Mean nearest-neighbour distance, band gap, layer spacing and energy above the bulk across sheets that contain gallium

Here is a table of 10 sheets that contain gallium with their mean nearest-neighbour distance, band gap, layer spacing and energy above the bulk, all calculated with r2SCAN+D3(BJ) in VASP 6.6.1.

| crystal | form | mean nearest-neighbour distance (Å) | band gap (eV) | layer spacing (Å) | energy above the bulk (J/m²) |
|---|---|---|---|---|---|
| Ga2SeS | 4 layers | 2.3925 | 1.68 | 7.892 | 0.276 |
| GaSe | 4 layers | 2.4445 | 1.71 | 8.041 | 0.265 |
| Ga5InSe6 | 2 layers | 2.4632 | 1.88 | 8.131 | 0.262 |
| Ga2InSe3 | 2 layers | 2.4987 | 1.67 | 8.237 | 0.265 |
| Ga3In3Se4S2 | 2 layers | 2.4722 | 1.71 | 8.261 | 0.259 |
| GaTlTeSe | 3 layers | 2.6585 | 0.00 | 8.412 | 0.398 |
| GaIn5Se6 | 2 layers | 2.5940 | 1.49 | 8.414 | 0.263 |
| GaIn3Te4 | 2 layers | 2.7272 | 1.22 | 8.831 | 0.247 |
| GaSb3Te2SeS3 | 2 layers | 2.6229 | 0.23 | 9.421 | 0.337 |
| Ga2NiS4 | 2 layers | 2.2580 | 1.12 | 11.991 | 0.293 |

At the top end of the band gap column sits Ga5InSe6 with 1.88 eV. At the bottom end sits GaTlTeSe with 0.00 eV. Crystals with a larger layer spacing tend to have a smaller band gap, though this is a tendency rather than a strict rule.

Ga5InSe6 and Ga2SeS are a case where the trend breaks. Although Ga5InSe6 has the larger layer spacing, at 8.131 Å versus 7.892 Å, its band gap is larger, at 1.88 eV versus 1.68 eV. GaTlTeSe and GaIn5Se6 almost match in layer spacing (8.412 Å, 8.414 Å), and still the band gap separates them clearly (0.00 eV, 1.49 eV).